Change in volume per atom and distance to the site's neighbours calculated for point defects in crystals that contain indium

The table lists the change in volume per atom and distance to the site's neighbours of 9 point defects in crystals that contain indium, as calculated with vdW-DF-C09 in SIESTA 5.4.2.

| crystal | crystal structure | defect | change in volume (%) | mean distance to neighbours (Å) |
|---|---|---|---|---|
| CaIn2 | Cmcm | 25% Pb, +1% biaxial strain in the (10-10) plane | 5.53 | 3.3396 |
| InBr | Cmcm | Te-doped, cell of 24 atoms | −1.84 | 3.1158 |
| In4Se3S | P3m1 | 8.33% Br | 0.57 | 2.8913 |
| InSb | zinc blende | Hg-doped, cell of 32 atoms | −0.36 | 2.8065 |
| In4As3P | P-42m | 16.7% S, +1.6% biaxial strain in the (001) plane | 0.24 | 2.6968 |
| InTe | I4/mcm | Al-doped, cell of 32 atoms | −0.66 | 2.6944 |
| In3SbAs2 | Cm | 8.33% Cd | −0.55 | 2.6884 |
| Sc2GaIn2N5 | R3m | 6.67% C | 0.81 | 2.2787 |
| InCuO2 | P6_3/mmc | 25% Sn, −3.6% biaxial strain in the (0001) plane | 1.24 | 2.2279 |

Of all entries, the change in volume per atom is largest for CaIn2 with 25% Pb (5.53 %) and smallest for Te-doped InBr (−1.84 %). The change in volume per atom and the distance to the site's neighbours do not appear to be related in any clear way here.